### The Poisson's ratio and Debye temperature of crystals of four elements

This table gives calculated Poisson's ratio and Debye temperature for 16 crystals of four elements. The method is PET-MAD-S 1.6, and the program is UPET.

| crystal | Poisson's ratio | elastic Debye temperature (K) |
|---|---|---|
| CsRbBa2I6 (Pmn2_1) | 0.2898 | 107.37 |
| Na2CdAu4S4 (Ibam) | 0.4046 | 115.92 |
| CdHgTeSe (R3m) | 0.3666 | 143.27 |
| AgAuPd6Sn4 (P-3m1) | 0.4066 | 187.15 |
| GaPt6SiGe (P-6) | 0.4181 | 190.70 |
| Na2SrCdSb2 (Pmc2_1) | 0.2794 | 197.66 |
| Cu4GeSnTe6 (Cm) | 0.3214 | 204.65 |
| NaCuICl (P4/mmm) | 0.3141 | 215.56 |
| AlIn2SbP2 (P-3m1) | 0.3398 | 254.24 |
| Zr2Hf2SeS7 (Cm) | 0.2323 | 279.32 |
| Si7GeSn3C3 (Cm) | 0.2593 | 429.98 |
| Al3GaInP5 (R3m) | 0.2603 | 435.31 |
| Ca12AsP3N4 (Pm) | 0.2295 | 464.50 |
| Ta4NbMoC6 (Cm) | 0.2726 | 496.74 |
| HfW2MoN4 (P-3m1) | 0.2484 | 557.67 |
| HfTiCN (P4/mmm) | 0.2325 | 624.05 |

- As a rule, though not without exceptions, a higher Debye temperature goes with a lower Poisson's ratio in this table.
- GaPt6SiGe and CsRbBa2I6 go against the tendency. With 190.70 K against 107.37 K, the Debye temperature of GaPt6SiGe is higher, while its Poisson's ratio, 0.4181, is higher than that of CsRbBa2I6, 0.2898.
- The trend also fails for Ta4NbMoC6 relative to Zr2Hf2SeS7. Although its Debye temperature is higher (496.74 K versus 279.32 K), Ta4NbMoC6 has a Poisson's ratio of 0.2726, which is higher than the 0.2323 of Zr2Hf2SeS7.
- The 3 crystals that contain nitrogen have a mean Poisson's ratio of 0.2368, the others one of 0.3204.